The table covers 11 crystals that contain sulfur. For each one it lists the elastic constant C13, elastic constant C44, elastic constant C11 and shear modulus, as calculated in MACE with MACE-MPA-0.

```json
[
  {"crystal": "ZrSiS", "structure": "P4/nmm", "C13 (GPa)": 64, "C44 (GPa)": 109.35, "C11 (GPa)": 287.0, "shear modulus (GPa)": 109.97},
  {"crystal": "ZrMoCS", "structure": "P-6m2", "C13 (GPa)": 125, "C44 (GPa)": 66.15, "C11 (GPa)": 268.3, "shear modulus (GPa)": 66.00},
  {"crystal": "LiGdSO", "structure": "P4/nmm", "C13 (GPa)": 39, "C44 (GPa)": 12.49, "C11 (GPa)": 174.9, "shear modulus (GPa)": 30.48},
  {"crystal": "Li2Pd3SN8", "structure": "R-3m", "C13 (GPa)": 62, "C44 (GPa)": 35.93, "C11 (GPa)": 133.0, "shear modulus (GPa)": 29.76},
  {"crystal": "Y2GaInS6", "structure": "P-6m2", "C13 (GPa)": 56, "C44 (GPa)": 29.80, "C11 (GPa)": 81.8, "shear modulus (GPa)": 16.03},
  {"crystal": "KMg2InS4", "structure": "I-42m", "C13 (GPa)": 33, "C44 (GPa)": 17.21, "C11 (GPa)": 78.1, "shear modulus (GPa)": 11.42},
  {"crystal": "Li6CS", "structure": "P-6m2", "C13 (GPa)": 10, "C44 (GPa)": 22.22, "C11 (GPa)": 70.9, "shear modulus (GPa)": 19.21},
  {"crystal": "MgHg3S3O", "structure": "P3m1", "C13 (GPa)": 45, "C44 (GPa)": 12.00, "C11 (GPa)": 69.5, "shear modulus (GPa)": 12.67},
  {"crystal": "ZnHgTeS", "structure": "P-4m2", "C13 (GPa)": 38, "C44 (GPa)": 11.21, "C11 (GPa)": 68.0, "shear modulus (GPa)": 12.85},
  {"crystal": "InCdSbS", "structure": "R3m", "C13 (GPa)": 27, "C44 (GPa)": 14.52, "C11 (GPa)": 66.4, "shear modulus (GPa)": 16.16},
  {"crystal": "Sc3CuTe2S3", "structure": "P-62m", "C13 (GPa)": 31, "C44 (GPa)": 2.96, "C11 (GPa)": 53.0, "shear modulus (GPa)": 4.33}
]
```

On the whole, elastic constant C13 and elastic constant C11 move in the same direction here. Crystals with a higher elastic constant C13 mostly show a higher elastic constant C11. The tendency does not hold everywhere. Take Y2GaInS6 and LiGdSO: Y2GaInS6 has the higher elastic constant C13, 56 GPa against 39 GPa, but its elastic constant C11 of 81.8 GPa is lower than the 174.9 GPa of LiGdSO.